### Calculated density and maximum zone-centre phonon frequency without LO shift of crystals that contain phosphorus

The following table contains the density and maximum zone-centre phonon frequency without LO shift of 15 crystals that contain phosphorus. These values were obtained by calculation with PBE, run in the unnamed plane-wave code.

```
crystal      structure  density (g/cm³)  max. phonon at Γ, no LO shift (cm⁻¹)
SbPO5               Cc             3.15                                  1288
GePN3             Amm2             3.99                                  1066
VPO4              Cmcm             3.63                                  1019
GaP               R-3m             3.98                                   445
AlGa5P6           P3m1             3.72                                   441
V2MnCoP2           R3m             5.98                                   379
CuSnPF          P4/mmm             5.39                                   366
GaIn2P3           Imm2             4.44                                   347
Ga4SbAs2P         Pmm2             4.94                                   334
GaIn5P6           P31m             4.51                                   332
Ti2InNi2P          R3m             6.31                                   319
NiP          NiAs type             5.92                                   316
Ti2GaNi2P          R3m             5.95                                   313
Hf2Pb2P3Cl3      P-6m2             6.99                                   309
AlIn4Sb3P2         R3m             4.88                                   309
```

On the whole, where the maximum zone-centre phonon frequency without LO shift was higher, the density was lower. This tendency did not hold for V2MnCoP2 and AlIn4Sb3P2. Although V2MnCoP2 had the higher maximum zone-centre phonon frequency without LO shift (379 cm⁻¹ against 309 cm⁻¹), its density of 5.98 g/cm³ was higher than the 4.88 g/cm³ of AlIn4Sb3P2.

A further exception was CuSnPF: its maximum zone-centre phonon frequency without LO shift of 366 cm⁻¹ was higher than that of GaIn5P6 (332 cm⁻¹), yet its density (5.39 g/cm³) was higher than the 4.51 g/cm³ found for GaIn5P6. For the 3 crystals in the table that contain nickel, the density averaged 6.06 g/cm³. The remaining crystals averaged 4.63 g/cm³. The density ranged from 3.15 g/cm³ for SbPO5 to 6.99 g/cm³ for Hf2Pb2P3Cl3.